## Notes on crystals of space group R3m that contain arsenic: density, volume per atom and formation energy

This table gives the density, volume per atom and formation energy of 14 crystals of space group R3m that contain arsenic. The values are results of calculations with SevenNet-0 in SevenNet. Unlike the other columns, the mean atomic mass requires no calculation. The formula determines it.

```
crystal        density (g/cm³)  volume per atom (Å³)  mean atomic mass (u)  formation energy (eV/atom)
Al3GaCd4As4S4              4.4                24.471                  64.3                     -0.5729
Al2Ga5As6P                 4.5                23.243                  63.1                     -0.4080
Al2Ga5SbAs6                4.7                24.601                  69.6                     -0.3392
Al2In3As4P                 4.6                26.338                  72.9                     -0.3190
InPbAsSe                   5.8                34.257                 119.0                     -0.3095
Ga2In2AsP3                 4.6                24.277                  67.1                     -0.2764
Ga2In5As6P                 5.2                27.440                  85.3                     -0.2460
Al2In2BiAs3                5.3                28.353                  89.7                     -0.2308
AlGa4As4N                  4.8                21.384                  62.0                     -0.2299
GaInSbAs                   5.3                29.799                  95.3                     -0.1994
In2SbAs                    5.4                33.030                 106.6                     -0.1592
ZnGeAs2                    5.0                23.745                  72.0                     -0.1306
ZnGeAsP                    4.6                22.056                  61.0                     -0.1212
Ga2In3As3N2                5.6                21.755                  73.7                      0.0615
```

Among these crystals, the density of InPbAsSe is highest, namely 5.8 g/cm³. That of Al3GaCd4As4S4 is lowest, namely 4.4 g/cm³. The density and the mean atomic mass tend to rise together. Where the density is higher, the mean atomic mass is mostly higher too. AlGa4As4N is an exception. Its density is higher than that of Al2In3As4P (4.8 g/cm³ against 4.6 g/cm³). Yet its mean atomic mass, 62.0 u, is lower than that of Al2In3As4P, 72.9 u. Al2In3As4P has the heavier atoms, yet it is the less dense of the two. The reason is the room its atoms occupy. Its volume per atom is 26.338 Å³, against 21.384 Å³ for AlGa4As4N. Density is mean atomic mass over volume per atom, so the larger volume decides the matter. On average, the density is 5.2 g/cm³ for the 8 crystals that contain indium, and 4.7 g/cm³ for the rest.